For 13 crystals that contain hafnium, the bulk modulus and maximum zone-centre phonon frequency without LO shift were calculated with PET-OMat-S, using UPET, and are listed below.

\begin{tabular}{lrrr}
\hline
crystal & structure & bulk modulus (GPa) & max. phonon at Γ, no LO shift (cm⁻¹) \\
\hline
Hf4Zn3 & P6/mmm & 102.0 & 221 \\
Hf7V & P-6m2 & 106.1 & 221 \\
ZrHfNi6 & P-6m2 & 177.8 & 250 \\
HfMnZn & Ama2 & 133.2 & 319 \\
Zr2HfN3 & Immm & 241.3 & 486 \\
HfTiRu4Si4 & P4/mmm & 187.6 & 509 \\
Hf3TiN2 & Amm2 & 189.9 & 547 \\
HfTiN & Pm & 191.9 & 575 \\
Hf3Ti2CrN6 & Pm & 237.8 & 586 \\
HfVO4 & P-42\_1m & 214.1 & 776 \\
ZrHf3O8 & C222 & 182.7 & 785 \\
BaSrHf2O6 & Fm-3m & 160.2 & 814 \\
Hf2TiVO8 & Pm & 90.1 & 976 \\
\hline
\end{tabular}

In the table, the bulk modulus of Zr2HfN3 (241.3 GPa) is the highest, and that of Hf2TiVO8 (90.1 GPa) the lowest. No consistent trend connects the bulk modulus with the maximum zone-centre phonon frequency without LO shift here.